The table lists the density of states near the Fermi level and formation energy of 9 crystals that contain gold, calculated with PBE in SIESTA. The mean atomic mass follows from the chemical formula alone. A calculated result does not prove that a crystal can be made. Some of the crystals in this set exist only on paper.

```
crystal,structure,mean atomic mass (u),DOS within 0.2 eV of the Fermi level (states/eV per atom),formation energy (eV/atom)
AlAu5,R32,168.64,0.33,-0.15
NiAu3Sn4,P2/m,140.56,0.40,-0.09
Ba2AuPtAs2,P-6m2,136.09,0.33,-1.01
CuAuSn,I4/mmm,126.41,0.32,-0.05
Cu2AgAuSn2,I4mm,111.56,0.33,0.02
NiCu2AuSn2,I4mm,103.36,0.37,-0.02
AuGeN,P6_3mc,94.54,0.15,0.31
Mg5Au,R32,53.08,0.30,-0.20
AuB3P3,Pm,46.05,0.16,0.20
```

Among these crystals, the density of states near the Fermi level is highest for NiAu3Sn4 (0.40 states/eV per atom) and lowest for AuGeN (0.15 states/eV per atom). Most crystals with a higher mean atomic mass also show a higher density of states near the Fermi level.

An exception appears when AlAu5 is compared with NiCu2AuSn2. With a mean atomic mass of 168.64 u against 103.36 u, AlAu5 has the higher mean atomic mass, while its density of states near the Fermi level (0.33 states/eV per atom) is lower than that of NiCu2AuSn2 (0.37 states/eV per atom). Crystals that contain tin, 4 in number, have a mean density of states near the Fermi level of 0.35 states/eV per atom, while the rest average 0.25 states/eV per atom.